Lattice parameter a and band gap of crystals of space group Fm-3m that contain oxygen

Calculated values of the lattice parameter a and band gap for 9 crystals of space group Fm-3m that contain oxygen are collected in the table. The calculations used PBEsol in Quantum ESPRESSO. Keep in mind that PBEsol usually gives band gaps smaller than those measured.

```
crystal	a (Å)	band gap (eV)
YScAl2O6	7.2810	1.8
Ca2LiReO6	7.6248	1.7
Sr2NbAlO6	7.7660	3.1
TiTaPb2O6	7.9670	0.0
ZrRuPb2O6	8.0505	0.0
Ba2ZnReO6	8.0727	0.0
HfTaPb2O6	8.1593	0.0
ZrTaPb2O6	8.1875	0.0
Ba2ScZrO6	8.3362	0.0
```

In most cases, a crystal with a larger lattice parameter a has a smaller band gap. Against this tendency, Sr2NbAlO6 has a larger lattice parameter a than YScAl2O6 (7.7660 Å against 7.2810 Å) and still a larger band gap (3.1 eV against 1.8 eV).